Listed below are 6 crystals that contain oxygen with their extinction coefficient at 193 nm, extinction coefficient at 589 nm, refractive index at 589 nm and onset of strong absorption. The values were calculated in VASP at the BEEF-vdW level.

```json
[
  {"crystal": "Sc2Ge2O7 (C2/m)", "extinction coefficient at 193 nm": 1.0, "extinction coefficient at 589 nm": 0.00, "refractive index at 589 nm": 2.014, "onset of absorption above 10 per μm (eV)": 4.7},
  {"crystal": "SrSiO3 (cubic perovskite)", "extinction coefficient at 193 nm": 0.1, "extinction coefficient at 589 nm": 0.00, "refractive index at 589 nm": 2.015, "onset of absorption above 10 per μm (eV)": 6.6},
  {"crystal": "Sr2SiGeO6 (Pmma)", "extinction coefficient at 193 nm": 0.3, "extinction coefficient at 589 nm": 0.21, "refractive index at 589 nm": 2.136, "onset of absorption above 10 per μm (eV)": 5.1},
  {"crystal": "AlAgO2 (R-3m)", "extinction coefficient at 193 nm": 0.8, "extinction coefficient at 589 nm": 0.00, "refractive index at 589 nm": 2.590, "onset of absorption above 10 per μm (eV)": 3.2},
  {"crystal": "ScAgO2 (R-3m)", "extinction coefficient at 193 nm": 1.1, "extinction coefficient at 589 nm": 0.00, "refractive index at 589 nm": 2.608, "onset of absorption above 10 per μm (eV)": 3.1},
  {"crystal": "ScAl2Ag3O6 (C2/m)", "extinction coefficient at 193 nm": 0.8, "extinction coefficient at 589 nm": 0.00, "refractive index at 589 nm": 2.633, "onset of absorption above 10 per μm (eV)": 3.1}
]
```

The calculated refractive index at 589 nm was highest for ScAl2Ag3O6 (2.633) and lowest for Sc2Ge2O7 (2.014). In most cases, a higher refractive index at 589 nm went with a lower onset of strong absorption. The tendency did not hold for SrSiO3 and Sc2Ge2O7. SrSiO3 had a refractive index at 589 nm of 2.015 and an onset of strong absorption of 6.6 eV, while Sc2Ge2O7 had 2.014 and 4.7 eV, so the higher refractive index at 589 nm came with the higher onset of strong absorption. Similar refractive indices at 589 nm did not mean similar onsets of strong absorption. Sc2Ge2O7 and SrSiO3 had refractive indices at 589 nm of 2.014 and 2.015 but onsets of strong absorption of 4.7 eV and 6.6 eV. Averaged over the 3 crystals that contain silver, the refractive index at 589 nm was 2.610. For the rest it was 2.055.